The following values are calculated, not measured: ionisation energy, surface energy, mean nearest-neighbour distance and electron affinity for 12 films with (001) faces, obtained with PBEsol in VASP 6.6.1.

```
crystal,crystal structure,film,ionisation energy (eV),surface energy (J/m²),mean nearest-neighbour distance (Å),electron affinity (eV)
CdCl2(001),Pnnm,9.7 Å,7.3,0.4,2.5344,4.893
MoPbO4(001),I4_1/a,9.0 Å,6.9,0.3,1.9018,4.482
ScInO3(001),C2/m,19.7 Å,6.5,0.8,2.0693,3.666
SnO2(001),Fd-3m,9.0 Å,6.4,0.9,2.0777,5.221
TiO2(001),I4_1/amd,14.3 Å,6.2,1.2,1.9295,4.844
ZnS(001),P4_2/mnm,11.4 Å,6.1,0.5,2.2592,3.624
RbCl(001),rock salt,16.3 Å,6.1,0.1,3.2521,1.256
La2SO6(001),C2/c,4.0 Å,5.3,0.8,1.8059,1.144
Co2SbAsSe2(001),P2_1,17.4 Å,4.8,1.1,2.3496,4.572
ScGaN2(001),Fd-3m,8.7 Å,4.3,1.1,2.1289,2.964
ScAlN2(001),I4_1/amd,8.4 Å,3.8,1.6,2.0464,2.615
LuN(001),rock salt,9.4 Å,3.3,1.3,2.2684,3.183
```

RbCl(001) shows the lowest surface energy (0.1 J/m²), and ScAlN2(001) the highest (1.6 J/m²). As a rule, though not without exceptions, a higher ionisation energy goes together with a lower surface energy in this table.

This does not hold for ScInO3(001) and RbCl(001). Although the ionisation energy of ScInO3(001) is higher (6.5 eV compared with 6.1 eV), its surface energy is higher (0.8 J/m² compared with 0.1 J/m²). Likewise, TiO2(001) has a higher ionisation energy than La2SO6(001) (6.2 eV compared with 5.3 eV), while the surface energy of TiO2(001), 1.2 J/m², is higher than the 0.8 J/m² found for La2SO6(001). A mean surface energy of 1.3 J/m² is found for the 3 crystals that contain nitrogen, compared with 0.7 J/m² for the remainder.